Entries: 8 crystals of three elements. Columns: basal-plane Drude plasma energy and product of resistivity and mean free path, as calculated with PBEsol in VASP.

| crystal | basal-plane Drude plasma energy (eV) | resistivity × mean free path (×10⁻¹⁶ Ω m²) |
|---|---|---|
| WSiC2 (P-4m2) | 5.9 | 7.45 |
| Al2CuAg (P4/mmm) | 8.3 | 7.45 |
| TaNbC2 (P-6m2) | 5.6 | 8.46 |
| AlNiAg (I4mm) | 7.0 | 8.79 |
| TiMoN (R3m) | 4.3 | 11.30 |
| TiTa2N3 (P-6m2) | 3.7 | 16.95 |
| In2SbN (R3m) | 4.5 | 19.09 |
| ZrTiC2 (R-3m) | 3.3 | 26.75 |

Crystals that contain titanium, 3 in all, show a mean product of resistivity and mean free path of 18.33 ×10⁻¹⁶ Ω m². For the others the mean is 10.25 ×10⁻¹⁶ Ω m². As a rule, though not without exceptions, a crystal with a larger product of resistivity and mean free path has a lower basal-plane Drude plasma energy. The comparison between AlNiAg and WSiC2 breaks the pattern. The product of resistivity and mean free path is 8.79 ×10⁻¹⁶ Ω m² for AlNiAg and 7.45 ×10⁻¹⁶ Ω m² for WSiC2, but the basal-plane Drude plasma energy of AlNiAg, 7.0 eV, is higher than the 5.9 eV found for WSiC2.